**Surface energy, work function, mean nearest-neighbour distance and density of states near the Fermi level of films with (001) faces**

Below are surface energy, work function, mean nearest-neighbour distance and density of states near the Fermi level of 8 films with (001) faces. The values come from PBE calculations run in Quantum ESPRESSO 7.5.

```
crystal,crystal structure,film,surface energy (J/m²),work function (eV),mean nearest-neighbour distance (Å),DOS within 0.2 eV of the Fermi level (states/eV per atom)
Ca2Ag7(001),Cmcm,14.3 Å,0.734,3.91,2.91,0.42
ScP(001),rock salt,15.9 Å,0.747,4.42,2.63,0.12
Al5Cd(001),P2/m,14.4 Å,0.782,4.04,2.87,0.41
CdAg2(001),Immm,18.0 Å,0.846,4.05,2.92,0.31
Al2Ni(001),Immm,12.0 Å,1.590,4.12,2.56,0.53
PtW(001),Pmma,19.9 Å,2.219,5.14,2.74,0.72
Zr2Ag(001),I4/mmm,12.1 Å,2.315,3.73,3.01,1.43
VB(001),Cmcm,5.9 Å,3.900,3.98,1.96,0.50
```

The highest density of states near the Fermi level in the table belongs to Zr2Ag(001) (1.43 states/eV per atom), the lowest to ScP(001) (0.12 states/eV per atom). In most pairs of crystals, the one with the higher surface energy also has the higher density of states near the Fermi level. The tendency does not hold for CdAg2(001) and Ca2Ag7(001). Despite a higher surface energy (0.846 J/m² against 0.734 J/m²), CdAg2(001) has a lower density of states near the Fermi level, 0.31 states/eV per atom against 0.42 states/eV per atom.